The table below lists the mean nearest-neighbour distance and surface energy of 11 films that contain scandium, all calculated with PET-OMAD-S in UPET 0.3.1.

\begin{tabular}{lrrrr}
\hline
crystal & crystal structure & film & mean nearest-neighbour distance (Å) & surface energy (J/m²) \\
\hline
CsScF4(100) & I-4m2 & 4.1 Å & 2.1040 & 0.1 \\
Sc2SeS2(100) & I-4m2 & 9.4 Å & 2.4849 & 0.7 \\
Mg2Sc(10-10) & P6\_3/mmc & 5.5 Å & 3.1109 & 0.8 \\
ScBi(110) & rock salt & 8.4 Å & 2.9216 & 1.0 \\
ScAl2P3(11-20) & P-6m2 & 7.2 Å & 2.4154 & 1.0 \\
ScAl2GaN4(110) & P4mm & 8.6 Å & 2.0174 & 1.1 \\
Sc3Sn(111) & Cu3Au type & 5.1 Å & 3.0265 & 1.2 \\
Sc2ZnPt(110) & Heusler & 9.3 Å & 2.7005 & 1.2 \\
MgSc2N(10-10) & P6\_3/mmc & 11.1 Å & 2.3904 & 1.3 \\
ScN(001) & rock salt & 11.3 Å & 2.1869 & 1.4 \\
ScSi(001) & Cmcm & 10.9 Å & 2.5580 & 1.6 \\
\hline
\end{tabular}

In this set, no crystal exceeds Mg2Sc(10-10) in mean nearest-neighbour distance (3.1109 Å), and none falls below ScAl2GaN4(110) (2.0174 Å). In this table, the mean nearest-neighbour distance and the surface energy show no clear relation to each other.